## Films with (010) faces, electron affinity, ionisation energy and minimum direct gap

The following 10 films with (010) faces are listed with their electron affinity, ionisation energy and minimum direct gap, as calculated in GPAW 26.7.0 with LDA. All crystal structures come from a prior relaxation with PBEsol.

| crystal | crystal structure | film | electron affinity (eV) | ionisation energy (eV) | minimum direct gap (eV) |
|---|---|---|---|---|---|
| Al2GaP3(010) | Imm2 | 5.8 Å | 5.1 | 5.6 | 0.6 |
| NaHO(010) | P2_1/m | 5.1 Å | 2.0 | 4.5 | 2.5 |
| Al3InAs4(010) | Cm | 8.2 Å | 4.2 | 5.4 | 1.4 |
| MgZn2CdTe4(010) | Cm | 4.4 Å | 3.2 | 5.7 | 2.5 |
| ZnBe2CdTe3Se(010) | Cm | 8.2 Å | 3.5 | 5.7 | 2.2 |
| HfSnS3(010) | Pnma | 5.5 Å | 4.4 | 5.9 | 1.6 |
| ZrTiPb2O6(010) | Amm2 | 8.0 Å | 3.1 | 5.7 | 2.7 |
| In2SbAs(010) | Cm | 6.7 Å | 4.6 | 4.8 | 0.5 |
| Bi4Te3S3(010) | Cm | 4.2 Å | 3.5 | 4.8 | 1.4 |
| Ga2AsP(010) | Cm | 17.6 Å | 4.1 | 5.2 | 1.3 |

The table shows a tendency toward a smaller electron affinity in crystals with a larger minimum direct gap. HfSnS3(010) and Ga2AsP(010) depart from this. The minimum direct gap of HfSnS3(010) is larger (1.6 eV against 1.3 eV), but its electron affinity is larger (4.4 eV against 4.1 eV). ZrTiPb2O6(010) has the largest minimum direct gap in the table (2.7 eV), In2SbAs(010) the smallest (0.5 eV). Mean minimum direct gap: 1.1 eV for the 3 crystals that contain arsenic, 1.9 eV for the rest.